# Exercise: comparing maximum shift of a host atom, defect formation energy and outward shift of the neighbours across zirconium vacancies

The table below lists the maximum shift of a host atom, defect formation energy and outward shift of the neighbours of 19 zirconium vacancies, all calculated with PBE in Quantum ESPRESSO.

| crystal | crystal structure | defect | max. shift of a host atom (Å) | defect formation energy (eV) | mean outward shift of neighbours (Å) |
|---|---|---|---|---|---|
| ZrMoSi | Fmmm | Zr vacancy, cell of 23 atoms | 1.3 | 1.759 | −0.09 |
| ZrAs | P6_3/mmc | Zr vacancy, cell of 31 atoms | 0.1 | 0.507 | −0.08 |
| ZrAl3 | I4/mmm | Zr vacancy, cell of 35 atoms | 0.2 | 1.037 | −0.05 |
| ScZr | P3m1 | Zr vacancy (site 5 of 5), cell of 39 atoms | 0.2 | 2.145 | −0.04 |
| ZrW2 | cubic Laves | Zr vacancy, cell of 23 atoms | 0.0 | 5.835 | −0.01 |
| ZrTi2N3 | P-3m1 | Zr vacancy, cell of 23 atoms | 0.1 | 2.649 | 0.05 |
| Zr3GeO8 | I-42m | Zr vacancy (4-fold site), cell of 23 atoms | 0.3 | 16.032 | 0.06 |
| Zr2TiN3 | P-3m1 | Zr vacancy, cell of 23 atoms | 0.1 | 2.954 | 0.07 |
| Zr4H7O | P-43m | Zr vacancy, cell of 23 atoms | 0.1 | 2.855 | 0.08 |
| Zr3TaC4 | R-3m | Zr vacancy (site 2 of 2), cell of 31 atoms | 0.1 | 8.703 | 0.09 |
| ZrHfN2 | P-6m2 | Zr vacancy, cell of 35 atoms | 0.1 | 3.763 | 0.10 |
| Zr2SiGeO8 | I-4 | Zr vacancy (site 1 of 2), cell of 23 atoms | 0.3 | 16.482 | 0.14 |
| Zr2HfSiO8 | Cmm2 | Zr vacancy (site 2 of 2), cell of 23 atoms | 0.2 | 14.209 | 0.15 |
| BaZrO3 | Cmmm | Zr vacancy, +0.8% biaxial strain in the (110) plane, cell of 29 atoms | 0.3 | 16.035 | 0.15 |
| Ba2ZrO4 | I4/mmm | Zr vacancy, cell of 34 atoms | 0.3 | 15.281 | 0.17 |
| ZrHfO4 | Cmmm | Zr vacancy, cell of 23 atoms | 0.2 | 16.561 | 0.18 |
| Zr3HfO8 | P1 | Zr vacancy (site 3 of 3), cell of 35 atoms | 0.6 | 16.114 | 0.21 |
| ZrO2 | Pbcn | Zr vacancy, cell of 23 atoms | 0.4 | 16.773 | 0.21 |
| ZrNbO4 | P-4m2 | Zr vacancy, cell of 23 atoms | 0.4 | 4.097 | 0.34 |

As a rule, the defect formation energy and the outward shift of the neighbours rise together here, although the rule need not hold for every pair. Not every pair follows this. Although the Zr vacancy in Zr2SiGeO8 has a higher defect formation energy than the Zr vacancy in ZrNbO4 (16.482 eV against 4.097 eV), its outward shift of the neighbours is smaller (0.14 Å against 0.34 Å). Looking down the defect formation energy column, the largest value belongs to the Zr vacancy in ZrO2 (16.773 eV) and the smallest to the Zr vacancy in ZrAs (0.507 eV).

The defect energies assume that atoms are exchanged with the pure elements, and the defects carry no charge.